# Calculated band gaps of crystals of space group Pmmm that contain oxygen

We calculated the band gaps of 9 crystals of space group Pmmm that contain oxygen. The calculations used WC and were run in FLEUR. These calculations start from structures relaxed with a different method, PBEsol. The calculations do not give the mean atomic mass. It is derived from the formula of each crystal. Measured band gaps are usually larger than those calculated with WC.

```
crystal,mean atomic mass (u),band gap (eV)
SrCaMn2O5,35.3,0.00
ZrHf3O8,62.9,3.63
BaSrHfTiO6,54.7,2.40
Ti2GeSnO8,34.6,1.36
BaCaZrHfO6,54.3,3.39
BaZrHfPbO6,71.0,3.41
TiGeO4,30.7,1.39
ZrNb3O8,41.5,0.00
SrCaCo2O5,36.2,0.00
```

Of the crystals in the table, 4 contain hafnium. They average 3.21 eV in band gap. The remaining crystals average 0.55 eV. In general, a higher mean atomic mass goes with a larger band gap. An exception to the trend: ZrNb3O8 has a higher mean atomic mass than TiGeO4 (41.5 u against 30.7 u), but a smaller band gap (0.00 eV against 1.39 eV).